For this exercise, 11 crystals that contain oxygen were calculated with PBE in Quantum ESPRESSO, and the table gives their volume per atom and minimum direct gap.

```
crystal	volume per atom (Å³)	minimum direct gap (eV)
Rb2Al2SO3 (R-3m)	20.49	3.1
BaTi2PbO6 (I4mm)	14.24	2.2
BaSr2P2O8 (R-3m)	13.85	5.6
Zn2CdO3 (I-4m2)	13.74	0.2
CaTi2O5 (Pmmn)	13.33	3.0
NaNbO3 (Amm2)	12.79	3.1
InHO (Fddd)	12.26	2.3
YSc2AlO6 (R3)	11.48	4.5
ZrHf3O8 (Pmm2)	11.39	4.6
MgCdGe2O6 (R3)	10.92	2.4
ZnSiO3 (R32)	9.14	3.5
```

Of the crystals in the table, Rb2Al2SO3 has the largest volume per atom, 20.49 Å³, and ZnSiO3 the smallest, 9.14 Å³. Knowing the volume per atom of a crystal here tells us little about its minimum direct gap. Look at BaSr2P2O8 (volume per atom 13.85 Å³, minimum direct gap 5.6 eV) and Zn2CdO3 (volume per atom 13.74 Å³, minimum direct gap 0.2 eV): close in the one, clearly apart in the other.